The table lists the energy above the bulk, layer spacing, band gap and mean nearest-neighbour distance of 14 sheets that contain sulfur, calculated with PBE+D3(BJ) in VASP.

| crystal | form | energy above the bulk (J/m²) | layer spacing (Å) | band gap (eV) | mean nearest-neighbour distance (Å) |
|---|---|---|---|---|---|
| AlInS3 | 3 layers | 0.3 | 8.926 | 0.992 | 2.40 |
| TiSn4S10 | 2 layers | 0.4 | 5.771 | 0.630 | 2.53 |
| NbBiSe2S2 | 2 layers | 0.4 | 5.759 | 0.204 | 2.52 |
| HfSnSe2S2 | 3 layers | 0.4 | 5.958 | 0.000 | 2.61 |
| ZrMoS4 | 2 layers | 0.5 | 5.955 | 0.000 | 2.45 |
| TaTeS | 2 layers | 0.7 | 6.340 | 0.000 | 2.58 |
| TiSn2Se3S3 | 3 layers | 0.4 | 5.874 | 0.000 | 2.53 |
| ZrTiSe2S2 | 2 layers | 0.5 | 5.833 | 0.000 | 2.50 |
| CoSO | 2 layers | 0.7 | 4.574 | 0.000 | 2.02 |
| ReTeS | 4 layers | 0.7 | 6.591 | 0.000 | 2.50 |
| Ti2SeS2 | 2 layers | 0.4 | 9.644 | 0.000 | 2.34 |
| Ti3SnS8 | 2 layers | 0.5 | 5.646 | 0.000 | 2.44 |
| V2AsPS6 | 2 layers | 0.4 | 6.096 | 0.000 | 2.23 |
| Ta2ZnS4 | 2 layers | 0.6 | 12.051 | 0.000 | 2.47 |

The layer spacing ranges from 4.574 Å for CoSO to 12.051 Å for Ta2ZnS4. No clear relation between the band gap and the layer spacing can be seen in this table.